Computed degree of spin polarisation near the Fermi level and density for crystals of space group P4/mmm that contain rhodium

The table below lists the degree of spin polarisation near the Fermi level and density of 7 crystals of space group P4/mmm that contain rhodium, calculated with PBE in VASP. No calculation is involved in the mean atomic mass, which is obtained from the formula of each crystal.

```
crystal   mean atomic mass (u)  degree of spin polarisation (%)  density (g/cm³)
CeIn5Rh                 116.73                             48.4              8.1
Co2RhW                  101.15                             16.8             13.3
CoRh                     80.92                             29.2             10.6
Fe2PdRh                  80.25                             30.9              9.8
Mn2PdRh                  79.80                             43.5              9.0
Fe2NiRh                  68.32                             73.9              9.0
Al3Co2Rh                 50.29                             31.6              6.8
```

Crystals with a higher degree of spin polarisation near the Fermi level generally have a lower density. Against this tendency, the density of Fe2NiRh is higher than that of Al3Co2Rh, 9.0 g/cm³ as opposed to 6.8 g/cm³, even though Fe2NiRh has the higher degree of spin polarisation near the Fermi level of the two (73.9 % as opposed to 31.6 %). Averaged over the 3 crystals that contain cobalt, the degree of spin polarisation near the Fermi level is 25.9 %. The remaining crystals give a mean of 49.2 %.